Calculated with vdW-DF-cx in VASP 6.6.1: Fermi velocity and density of states near the Fermi level for 16 crystals of two elements. Geometries come from an earlier relaxation with PBEsol. The mean atomic mass column comes from the formula, not from the calculations.

```json
[
  {"crystal": "ZrN (rock salt)", "mean Fermi velocity (×10⁵ m/s)": 10.3, "mean atomic mass (u)": 52.6, "DOS within 0.2 eV of the Fermi level (states/eV per atom)": 0.327},
  {"crystal": "LuC2 (I4/mmm)", "mean Fermi velocity (×10⁵ m/s)": 10.2, "mean atomic mass (u)": 66.3, "DOS within 0.2 eV of the Fermi level (states/eV per atom)": 0.230},
  {"crystal": "YC2 (I4/mmm)", "mean Fermi velocity (×10⁵ m/s)": 9.4, "mean atomic mass (u)": 37.6, "DOS within 0.2 eV of the Fermi level (states/eV per atom)": 0.255},
  {"crystal": "WMo (Cmmm)", "mean Fermi velocity (×10⁵ m/s)": 7.8, "mean atomic mass (u)": 139.9, "DOS within 0.2 eV of the Fermi level (states/eV per atom)": 0.539},
  {"crystal": "CoSi2 (fluorite)", "mean Fermi velocity (×10⁵ m/s)": 7.5, "mean atomic mass (u)": 38.4, "DOS within 0.2 eV of the Fermi level (states/eV per atom)": 0.338},
  {"crystal": "LaC2 (I4/mmm)", "mean Fermi velocity (×10⁵ m/s)": 7.3, "mean atomic mass (u)": 54.3, "DOS within 0.2 eV of the Fermi level (states/eV per atom)": 0.335},
  {"crystal": "ZrGa3 (I4/mmm)", "mean Fermi velocity (×10⁵ m/s)": 7.3, "mean atomic mass (u)": 75.1, "DOS within 0.2 eV of the Fermi level (states/eV per atom)": 0.281},
  {"crystal": "TiRh (R-3m)", "mean Fermi velocity (×10⁵ m/s)": 4.3, "mean atomic mass (u)": 75.4, "DOS within 0.2 eV of the Fermi level (states/eV per atom)": 0.966},
  {"crystal": "Ta2V (I4/mmm)", "mean Fermi velocity (×10⁵ m/s)": 4.1, "mean atomic mass (u)": 137.6, "DOS within 0.2 eV of the Fermi level (states/eV per atom)": 1.472},
  {"crystal": "FeCo (CsCl type)", "mean Fermi velocity (×10⁵ m/s)": 3.5, "mean atomic mass (u)": 57.4, "DOS within 0.2 eV of the Fermi level (states/eV per atom)": 0.854},
  {"crystal": "CoCu (Cmmm)", "mean Fermi velocity (×10⁵ m/s)": 3.1, "mean atomic mass (u)": 61.2, "DOS within 0.2 eV of the Fermi level (states/eV per atom)": 1.026},
  {"crystal": "CuO (P4_2/mmc)", "mean Fermi velocity (×10⁵ m/s)": 3.0, "mean atomic mass (u)": 39.8, "DOS within 0.2 eV of the Fermi level (states/eV per atom)": 0.559},
  {"crystal": "Cr3Si (Fm-3m)", "mean Fermi velocity (×10⁵ m/s)": 3.0, "mean atomic mass (u)": 46.0, "DOS within 0.2 eV of the Fermi level (states/eV per atom)": 0.900},
  {"crystal": "AlCo (CsCl type)", "mean Fermi velocity (×10⁵ m/s)": 2.9, "mean atomic mass (u)": 43.0, "DOS within 0.2 eV of the Fermi level (states/eV per atom)": 0.410},
  {"crystal": "AlOs3 (Fm-3m)", "mean Fermi velocity (×10⁵ m/s)": 2.6, "mean atomic mass (u)": 149.4, "DOS within 0.2 eV of the Fermi level (states/eV per atom)": 1.051},
  {"crystal": "AlFe3 (Fm-3m)", "mean Fermi velocity (×10⁵ m/s)": 2.4, "mean atomic mass (u)": 48.6, "DOS within 0.2 eV of the Fermi level (states/eV per atom)": 0.911}
]
```

A higher density of states near the Fermi level generally goes with a lower Fermi velocity here, though not in every case. Compare TiRh and AlCo. TiRh has a higher density of states near the Fermi level (0.966 states/eV per atom vs 0.410 states/eV per atom), but its Fermi velocity is higher: 4.3 ×10⁵ m/s vs 2.9 ×10⁵ m/s. For the 3 crystals that contain carbon, mean density of states near the Fermi level is 0.273 states/eV per atom. For all others it is 0.741 states/eV per atom. Of all entries, Ta2V has the highest density of states near the Fermi level, 1.472 states/eV per atom, and LuC2 the lowest density of states near the Fermi level, 0.230 states/eV per atom.